# Maximum atomic spin moment and maximum gap near the Fermi level of point defects in crystals that contain oxygen

The following table collects maximum atomic spin moment and maximum gap near the Fermi level for 8 point defects in crystals that contain oxygen. These are calculated values, obtained with LDA using CP2K. These calculations start from structures that had been relaxed with PBE, not with the method used for the values themselves.

| crystal | crystal structure | defect | max. spin moment of an atom (μB) | max. gap near the Fermi level (eV) |
|---|---|---|---|---|
| LaVO4 | I4_1/amd | Sn-doped, cell of 36 atoms | 0.14 | 2.922 |
| ZrTiO4 | I-4m2 | Zr vacancy, cell of 29 atoms | 1.24 | 2.020 |
| ScFeBi2O6 | R3 | Bi vacancy (site 2 of 2), cell of 29 atoms | 4.01 | 0.372 |
| BiFeO3 | R3c | O interstitial, cell of 31 atoms | 3.85 | 0.932 |
| Mg2Se3C2O3 | C2 | F-doped, cell of 30 atoms | 0.74 | 1.487 |
| ZrO2 | P4_2/nmc | 6.25% N | 0.66 | 2.646 |
| Mg4SiGeO8 | Ima2 | Cu-doped, cell of 28 atoms | 0.60 | 1.484 |
| LaYAl2O6 | Imm2 | Cd-doped, cell of 40 atoms | 0.12 | 3.816 |

Of all the crystals listed, Cd-doped LaYAl2O6 has the largest maximum gap near the Fermi level, at 3.816 eV. The smallest maximum gap near the Fermi level belongs to the Bi vacancy in ScFeBi2O6, at 0.372 eV. Crystals with a larger maximum gap near the Fermi level tend to have a smaller maximum atomic spin moment. The Zr vacancy in ZrTiO4 and Cu-doped Mg4SiGeO8 are one example that goes against this tendency. The Zr vacancy in ZrTiO4 has the larger maximum gap near the Fermi level (2.020 eV against 1.484 eV), but its maximum atomic spin moment is larger: 1.24 μB against 0.60 μB.